## Fermi velocity and density of states near the Fermi level of crystals that contain tin

The table lists 7 crystals that contain tin. For each one it gives the Fermi velocity and density of states near the Fermi level. All values were calculated with PBEsol+SOC in FLEUR MaX-R8.1. Structure relaxation was a separate step. It used another method, PBE.

```
crystal  structure  mean Fermi velocity (×10⁵ m/s)  DOS within 0.2 eV of the Fermi level (states/eV per atom)
AgPtSn2      P-3m1                            8.08                                                      0.411
AuPtSn2      P-3m1                            6.93                                                      0.490
IrSn2     fluorite                            6.71                                                      0.457
PdPtSn2      P-3m1                            8.29                                                      0.442
PtSn2     fluorite                            8.22                                                      0.372
NiPtSn2      P-3m1                            7.77                                                      0.462
CuPtSn2      P-3m1                            8.49                                                      0.401
```

Compare the Fermi velocity and density of states near the Fermi level columns. Mostly, where the Fermi velocity is higher, the density of states near the Fermi level is lower. Not all crystals follow it. AuPtSn2 has a higher Fermi velocity than IrSn2, 6.93 ×10⁵ m/s versus 6.71 ×10⁵ m/s. Its density of states near the Fermi level, however, is higher: 0.490 states/eV per atom versus 0.457 states/eV per atom. Down one group, with all else fixed: CuPtSn2 8.49 ×10⁵ m/s, AgPtSn2 8.08 ×10⁵ m/s, AuPtSn2 6.93 ×10⁵ m/s. The Fermi velocity decreases at each step.